Record of volume per atom and formation energy for crystals that contain titanium

For 10 crystals that contain titanium, the volume per atom and formation energy were calculated with vdW-DF-C09 using SIESTA. The results are tabulated below. Mean atomic mass was not a result of the runs. It was worked out from each formula.

| crystal | volume per atom (Å³) | mean atomic mass (u) | formation energy (eV/atom) |
|---|---|---|---|
| Sr2ZrTiO6 (P4mm) | 13.1 | 41.0 | −3.60 |
| ZrTiPb2O6 (P4mm) | 13.4 | 64.9 | −2.68 |
| TiWO4 (I-4m2) | 10.8 | 49.3 | −2.67 |
| TiGe2O6 (C2/c) | 12.9 | 32.1 | −2.15 |
| Ti3CrN4 (Pm-3m) | 9.2 | 31.5 | −1.95 |
| Ca2TiGeN4 (I-4) | 13.6 | 32.1 | −1.38 |
| TiC (rock salt) | 10.0 | 29.9 | −1.03 |
| Ti5AlSiC3 (R3m) | 12.6 | 33.0 | −0.92 |
| ZrTiGe2 (Pmn2_1) | 17.2 | 71.1 | −0.75 |
| TiNiP2Se6 (C2) | 22.2 | 64.2 | −0.32 |

Of the crystals in the table, TiNiP2Se6 had the largest volume per atom (22.2 Å³) and Ti3CrN4 the smallest volume per atom (9.2 Å³). Crystals with a higher mean atomic mass mostly had a larger volume per atom as well. One case ran the other way: TiWO4, with the higher mean atomic mass (49.3 u against 32.1 u for Ca2TiGeN4), had a volume per atom of 10.8 Å³, smaller than the 13.6 Å³ of Ca2TiGeN4.